Calculation results for films with (010) faces, ionisation energy, band gap and electron affinity

Below are 11 films with (010) faces. For each, the ionisation energy, band gap and electron affinity were calculated. The calculations used HSE06@PBE in GPAW 26.7.0. Before these calculations, the structures had been relaxed with r2SCAN.

```
crystal       crystal structure              film  ionisation energy (eV)  band gap (eV)  electron affinity (eV)
SiGeO4(010)                  Pc             7.1 Å                    9.31            5.0                   4.331
NaMoO3F(010)             P2_1/m             3.7 Å                    9.19            5.7                   3.480
ZrHfO4(010)                  Pc            10.5 Å                    8.36            5.9                   2.489
TaNbO5(010)              P2_1/m             3.8 Å                    7.95            4.7                   3.245
In2O3(010)                 Pbcn             5.5 Å                    7.56            2.0                   5.590
Ta2O5(010)                 Cmmm            13.1 Å                    6.82            2.8                   3.984
InAgS2(010)              Pna2_1             8.2 Å                    6.67            2.3                   4.349
MgSiN2(010)              Pna2_1             6.5 Å                    6.29            4.0                   2.318
GaIn3P4(010)                 Cm            10.2 Å                    5.70            2.0                   3.661
Si3Ge(010)               Pmc2_1  20.1 Å, H-capped                    4.66            1.2                   3.464
Si4GeSn(010)               Imm2   6.0 Å, H-capped                    4.45            1.6                   2.868
```

The band gap tends to follow the ionisation energy. It is mostly larger where the ionisation energy is higher. In2O3(010) is an exception. Its ionisation energy is higher than that of MgSiN2(010), 7.56 eV against 6.29 eV. Yet its band gap is smaller, 2.0 eV against 4.0 eV.

Another counterexample is SiGeO4(010) compared with ZrHfO4(010). SiGeO4(010) has the higher ionisation energy (9.31 eV vs. 8.36 eV). Its band gap is smaller (5.0 eV vs. 5.9 eV). The band gap is largest for ZrHfO4(010) and smallest for Si3Ge(010). The values are 5.9 eV and 1.2 eV.